We calculated the band gaps of 12 crystals of space group R-3 with rSCAN in GPAW, and the table summarizes the results. We took the structures as relaxed with PBE and did not relax them again. The mean atomic mass is included for reference. It is fixed by the formula, not computed.

| crystal | band gap (eV) | mean atomic mass (u) |
|---|---|---|
| AlGaO3 | 4.447 | 29 |
| Li2TaNbO6 | 3.196 | 38 |
| Li8PbO6 | 2.781 | 24 |
| MgSiO3 | 6.656 | 20 |
| TiVO3 | 0.000 | 29 |
| TaNbAg2O6 | 1.828 | 59 |
| Li8ZrO6 | 5.447 | 16 |
| Ni5CuSe6 | 0.000 | 69 |
| Li8HfO6 | 5.985 | 22 |
| Li8TiO6 | 3.712 | 13 |
| Mn5CuSe6 | 0.000 | 68 |
| Ir3RuO8 | 0.000 | 67 |

Down the group, the band gap rises steadily: Li8TiO6 3.712 eV, Li8ZrO6 5.447 eV, Li8HfO6 5.985 eV. Crystals with a larger band gap mostly have a lower mean atomic mass, though this is a tendency and not a strict rule. Compare Li8HfO6 with Li8TiO6. Although Li8HfO6 has the larger band gap (5.985 eV versus 3.712 eV), its mean atomic mass of 22 u is higher than the 13 u of Li8TiO6. If we separate out the 5 crystals that contain lithium, their mean band gap comes to 4.224 eV, against 1.847 eV for the rest.